Here we compare 18 crystals of space group Pm-3n. For each one the table gives the density and volume per atom. The values come from PBEsol calculations in the unnamed code.

```
crystal  density (g/cm³)  volume per atom (Å³)
SrB3C3              4.56                   8.1
Mn                  8.77                  10.4
Co                  9.20                  10.6
Cr                  7.64                  11.3
Rh                 12.21                  14.0
W3O                16.71                  14.1
Zn                  7.58                  14.3
Re                 20.93                  14.8
Pd                 11.82                  15.0
Ti3Pt               9.10                  15.4
W                  19.16                  15.9
As                  6.63                  18.8
Cd                  8.79                  21.2
Hf                 13.84                  21.4
Zr                  6.87                  22.0
Sn                  7.31                  26.9
Te                  7.75                  27.4
Bi                 11.26                  30.8
```

In this table the density and the volume per atom show no clear relation. Density is the mean atomic mass divided by the volume per atom. With mass in u and volume in Å³, we multiply by 1.6605 to get g/cm³. The density of Mn is 8.77 g/cm³. The density of Cd is 8.79 g/cm³, nearly the same. Yet the volume per atom is 10.4 Å³ for Mn and 21.2 Å³ for Cd.